### Calculated Poisson's ratio, bulk modulus and density of crystals of the CsCl type

This table brings together 10 crystals of the CsCl type and reports their Poisson's ratio, bulk modulus and density, which we compute with PW91 in SIESTA.

```
crystal  Poisson's ratio  bulk modulus (GPa)  density (g/cm³)
MgAg              0.3005                66.9            5.976
MgAu              0.3163                98.9           10.304
AlIr              0.3234               232.5           13.179
LiAg              0.3402                47.3            6.076
CuPd              0.3759               154.8           10.297
ZrCu              0.3884               127.0            7.443
ZnAg              0.4050               102.1            9.086
LaAg              0.4095                53.1            7.506
TiAu              0.4175               133.1           11.635
PdSi              0.4292               136.5            7.619
```

A higher density usually goes with a higher bulk modulus, although the trend is not strict. MgAu and PdSi run against this trend: MgAu has the higher density (10.304 g/cm³ against 7.619 g/cm³), yet its bulk modulus is lower, 98.9 GPa against 136.5 GPa. Another pair runs against the tendency. Although TiAu shows the higher density (11.635 g/cm³, compared with 10.297 g/cm³ for CuPd), its bulk modulus of 133.1 GPa is lower than that of CuPd (154.8 GPa). AlIr has the highest density in the table, 13.179 g/cm³, and MgAg the lowest, 5.976 g/cm³. Of the crystals in the table, 4 contain silver. Their mean density is 7.161 g/cm³, against 10.079 g/cm³ for the remainder. PW91 tends to give slightly larger volumes than measurement, so its densities are usually slightly too low.